**The volume per atom, minimum direct gap and formation energy of some crystals that contain lithium**

For 8 crystals that contain lithium, we worked out the volume per atom, minimum direct gap and formation energy. The method was r2SCAN+D3(BJ), and the program was the unnamed code. The table shows the values.

| crystal | volume per atom (Å³) | minimum direct gap (eV) | formation energy (eV/atom) |
|---|---|---|---|
| LiH3Se3C (Pna2_1) | 20.7 | 2.23 | −0.07 |
| LiH3CS3 (Pna2_1) | 18.0 | 2.78 | −0.30 |
| LiIn2AgSe4 (I-4) | 26.7 | 1.32 | −0.78 |
| LiIn2AgS4 (I-4) | 23.3 | 1.78 | −0.91 |
| Li3AlGa2Se3S3 (Cm) | 17.3 | 1.51 | −1.11 |
| LiBiO2 (P-6m2) | 15.3 | 1.76 | −1.45 |
| Sr3LiNbO6 (R-3c) | 13.9 | 3.86 | −3.06 |
| Sr3LiTaO6 (R-3c) | 13.9 | 4.36 | −3.13 |

In most cases, a higher formation energy goes with a larger volume per atom. There may be exceptions. The trend does not hold for LiH3Se3C and LiIn2AgSe4. LiH3Se3C has a formation energy of −0.07 eV/atom and LiIn2AgSe4 one of −0.78 eV/atom. Still, the volume per atom of LiH3Se3C is smaller: 20.7 Å³ against 26.7 Å³.